Here I have collected work function and net spin moment per atom for 8 films that contain copper. All values were calculated with PBE, using GPAW 26.7.0. Before these calculations, all structures were relaxed with PBEsol.

```
crystal          crystal structure                     film  work function (eV)  net moment per atom (μB)
CoCu(11-20)                   R-3m                    4.9 Å               3.792                      0.87
CoCuAg2(110)                  P4mm                    5.8 Å               4.328                      0.43
Ti4CuSi3(100)                    –  13 Å, Cu at the surface               3.043                      0.10
Al2CoCu(110)                P4/mmm                    4.0 Å               4.515                      0.16
Al2CoCu3(11-20)               R-3m                    5.8 Å               4.154                      0.18
CoCuPt(11-20)                 P3m1                    5.3 Å               4.636                      0.71
NiCu(11-20)                WC type                    7.4 Å               4.472                      0.18
MnCuAs(100)                 P4/nmm                    7.1 Å               4.301                      1.04
```

The work function is largest for CoCuPt(11-20), with 4.636 eV, and smallest for Ti4CuSi3(100), with 3.043 eV. Across these crystals, the net spin moment per atom does not follow the work function in any obvious way. CoCuAg2(110) and MnCuAs(100) have nearly the same work function (4.328 eV and 4.301 eV), but their net spin moments per atom differ clearly, 0.43 μB against 1.04 μB.